**Band gaps of crystals that contain tantalum**

Using Quantum ESPRESSO with PBEsol, the band gaps were calculated for 14 crystals that contain tantalum. The table below shows what came out. The crystal structures used here were relaxed beforehand with a different method, PBE. The column with the mean atomic mass is different from the others, because it depends only on the formula and not on any calculation.

```
crystal	mean atomic mass (u)	band gap (eV)
K2TaNbO6 (Fm-3m)	44.8	1.7
TaFePb2O6 (Fm-3m)	74.7	0.4
Li2TaVO6 (R3)	34.2	2.8
TaSbSe5 (Pm)	99.7	0.0
K6TaNbSe16 (C2)	73.8	0.5
TaV2MoCN3 (P3m1)	54.1	0.0
KNaTaNbO6 (F-43m)	43.2	1.8
Ta2NbSi6 (C222)	69.3	0.0
TaReSi4 (C2/m)	79.9	0.0
Na2TaSbO6 (P2_1/c)	44.5	2.7
TaVO5 (Pmc2_1)	44.6	1.5
Li2TaNbO6 (C2/c)	38.4	3.8
Na2TaNbO6 (P4/m)	41.6	1.9
Ta2O5 (Pmm2)	63.1	2.0
```

It helps to compare groups. Among the 9 crystals that contain oxygen, the band gap averages 2.1 eV, whereas the remaining crystals average 0.1 eV. Comparing any two crystals in the table, the one with the larger band gap will usually have the lower mean atomic mass. This is a general pattern rather than a rule without exceptions. We can see an exception when we compare K6TaNbSe16 with TaV2MoCN3. K6TaNbSe16 has the larger band gap (0.5 eV against 0.0 eV), and yet its mean atomic mass of 73.8 u is higher than the 54.1 u of TaV2MoCN3.

It is worth keeping in mind that these calculations do not show whether every crystal here can be made. Some are known only on paper.